**Calculated mean nearest-neighbour distance and Debye temperature of crystals with the zinc-blende structure**

We start from a table of 9 crystals with the zinc-blende structure. For each one it gives the mean nearest-neighbour distance and Debye temperature, as calculated with Stillinger-Weber in LAMMPS.

```
crystal  mean nearest-neighbour distance (Å)  elastic Debye temperature (K)
CdSe                                  2.6197                         255.11
ZnSe                                  2.4547                         265.67
HgTe                                  2.7973                         138.35
GaN                                   1.9538                         614.19
HgSe                                  2.6344                         165.93
CdS                                   2.5266                         331.64
HgS                                   2.5366                         202.59
ZnS                                   2.3409                         286.82
ZnTe                                  2.6418                         205.85
```

On the whole, the Debye temperature decreases as the mean nearest-neighbour distance increases. Not every pair follows this. Although CdSe has a larger mean nearest-neighbour distance than HgS (2.6197 Å against 2.5366 Å), its Debye temperature is higher (255.11 K against 202.59 K). The mean nearest-neighbour distance ranges from 1.9538 Å for GaN up to 2.7973 Å for HgTe.